Below are lattice parameter c and elastic constant C11 for 8 crystals of space group P-3c1. These are calculated values, obtained with MACE-MPA-0 in MACE.

```
crystal      c (Å)  C11 (GPa)
Mg4Ta2Se9   18.161      79.57
Mg4Ta2S9    17.455      98.24
BaSc2Si2O8  16.587     100.67
Sc2CdSi2O8  15.175     120.08
CaSc2Si2O8  15.628     120.49
CaIn2Si2O8  15.651     128.50
MgSc2Si2O8  14.679     135.43
CaGa2Si2O8  15.229     162.17
```

Of all crystals listed, CaGa2Si2O8 has the highest elastic constant C11 (162.17 GPa) and Mg4Ta2Se9 the lowest (79.57 GPa). A larger lattice parameter c tends to go with a lower elastic constant C11. This is a tendency, not a strict rule. Compare CaIn2Si2O8 with Sc2CdSi2O8. The lattice parameter c is 15.651 Å for CaIn2Si2O8 and 15.175 Å for Sc2CdSi2O8. The elastic constant C11 is 128.50 GPa for CaIn2Si2O8 and 120.08 GPa for Sc2CdSi2O8, so CaIn2Si2O8 has the higher elastic constant C11 despite its larger lattice parameter c. Compare Sc2CdSi2O8 (lattice parameter c 15.175 Å, elastic constant C11 120.08 GPa) with CaGa2Si2O8 (lattice parameter c 15.229 Å, elastic constant C11 162.17 GPa). The lattice parameters c are close, the elastic constants C11 clearly differ.